This table reports calculated volume per atom and density for 16 crystals of space group I4/mmm that contain oxygen. The calculations used PBEsol in VASP 6.6.1.

| crystal | volume per atom (Å³) | density (g/cm³) |
|---|---|---|
| Pb8Sb4H2O | 25.7 | 9.322 |
| Sr3Ir2O7 | 13.1 | 8.006 |
| InCd2SbO2 | 18.4 | 7.411 |
| Zn2CuO3 | 9.6 | 7.005 |
| Ba2NbFeO6 | 13.1 | 6.580 |
| Fe2CoO3 | 9.5 | 6.397 |
| Ba2Zn3As2O2 | 18.9 | 6.381 |
| Sn5Se4O | 24.4 | 6.289 |
| MgZn2O3 | 9.6 | 5.836 |
| Ba2Fe2Se2Cl2O | 21.2 | 5.492 |
| Mg2ZnO3 | 9.5 | 4.728 |
| Cs2CoO2 | 25.5 | 4.646 |
| Al2SeO2 | 12.3 | 4.468 |
| Mg6CdO7 | 10.1 | 4.367 |
| Na2Li2I2O | 21.6 | 3.612 |
| GeO2 | 21.3 | 2.717 |

Although the volume per atom of Ba2Fe2Se2Cl2O (21.2 Å³) is close to that of GeO2 (21.3 Å³), the density is 5.492 g/cm³ for Ba2Fe2Se2Cl2O and 2.717 g/cm³ for GeO2. In this set, volume per atom and density do not appear to be related in any clear way. For a crystal, the density in g/cm³ equals 1.6605 times the mean atomic mass in u divided by the volume per atom in Å³. The mean volume per atom is 9.7 Å³ among the 3 crystals that contain magnesium and 18.0 Å³ among the remainder.